## Exercise: formation energy, minimum direct gap and lattice parameter a for crystals of space group I-4m2 that contain arsenic

We look at 6 crystals of space group I-4m2 that contain arsenic. The table gives their formation energy, minimum direct gap and lattice parameter a. The values were calculated in SIESTA with PBEsol+D3(BJ).

```
crystal      formation energy (eV/atom)  minimum direct gap (eV)  a (Å)
Al4GaSb2As3                      -0.230                     0.73   4.14
In5As2P3                         -0.144                     0.34   4.21
Ga5As2P3                         -0.321                     1.29   3.90
Al4GaAs3P2                       -0.396                     1.46   3.94
Al5As2P3                         -0.451                     1.40   3.92
Al4GaAs3N2                       -0.470                     1.08   3.70
```

Sort the crystals by formation energy. The lattice parameter a then mostly grows as well. So a higher formation energy tends to mean a larger lattice parameter a. Compare Ga5As2P3 and Al4GaAs3P2. The formation energy is higher for Ga5As2P3, -0.321 eV/atom against -0.396 eV/atom. Still, the lattice parameter a of Ga5As2P3 is smaller, 3.90 Å against 3.94 Å. In5As2P3 has the largest lattice parameter a in the table, 4.21 Å. The smallest lattice parameter a belongs to Al4GaAs3N2, with 3.70 Å. Going down the group in Al5As2P3 3.92 Å, Ga5As2P3 3.90 Å, In5As2P3 4.21 Å, the lattice parameter a does not follow a single trend.